Computed formation energy and minimum direct gap for crystals of three elements

Using CP2K and PBE, we obtained the formation energy and minimum direct gap of 12 crystals of three elements, listed in the table that follows.

```
crystal,formation energy (eV/atom),minimum direct gap (eV)
LaScO3 (Pnma),-3.4991,4.11
HfTi3O8 (P-4m2),-3.0454,2.35
LiGaSe2 (Ibam),-0.8361,2.40
SrIBr (P4/nmm),-1.9816,3.27
ZrSiO4 (I4_1/a),-3.0254,4.23
Zr3Ge3N8 (Imm2),-0.6198,1.06
NbVO5 (Pmn2_1),-2.4202,1.96
YAlO3 (P6_3/mmc),-3.2501,3.99
Pb6Se5S (P2/m),-0.5899,0.31
HfSi4C5 (R3m),-0.1481,1.29
SnPb2S4 (Ama2),-0.4396,1.74
YGaN2 (I4_1/amd),-0.8217,1.68
```

HfSi4C5 has the highest formation energy in the table, at -0.1481 eV/atom, and LaScO3 has the lowest formation energy, at -3.4991 eV/atom. Crystals with a higher formation energy mostly show a smaller minimum direct gap, although not every pair need follow this.

The trend does not hold for LiGaSe2 and NbVO5. Although the formation energy of LiGaSe2 is higher (-0.8361 eV/atom versus -2.4202 eV/atom), its minimum direct gap (2.40 eV) is larger than that of NbVO5 (1.96 eV). The mean formation energy is -3.0480 eV/atom among the 5 entries that contain oxygen and -0.7767 eV/atom among those that do not. HfTi3O8 (-3.0454 eV/atom) and ZrSiO4 (-3.0254 eV/atom) match closely in formation energy. Their minimum direct gap, however, is 2.35 eV and 4.23 eV, respectively.